**Mean nearest-neighbour distance and density in crystals that contain sulfur from calculations**

For 7 crystals that contain sulfur, the mean nearest-neighbour distance and density were calculated with PW91. The calculations were done in ABINIT 10.8.3. The table shows the results.

```
crystal          mean nearest-neighbour distance (Å)  density (g/cm³)
Na3SI (R3m)                                     2.87            2.497
Na3SI (Pm-3m)                                   2.89            2.497
BaS (rock salt)                                 3.21            4.253
GeS (rock salt)                                 2.72            4.326
Cd3Te2S (I-4m2)                                 2.73            5.324
PbS (rock salt)                                 3.00            7.367
Pb2SeS (P4/mmm)                                 3.05            7.671
```

The table spans values of the mean nearest-neighbour distance from 2.72 Å to 3.21 Å. The top value is found for BaS. The bottom value is found for GeS. The density does not show a clear connection to the mean nearest-neighbour distance here.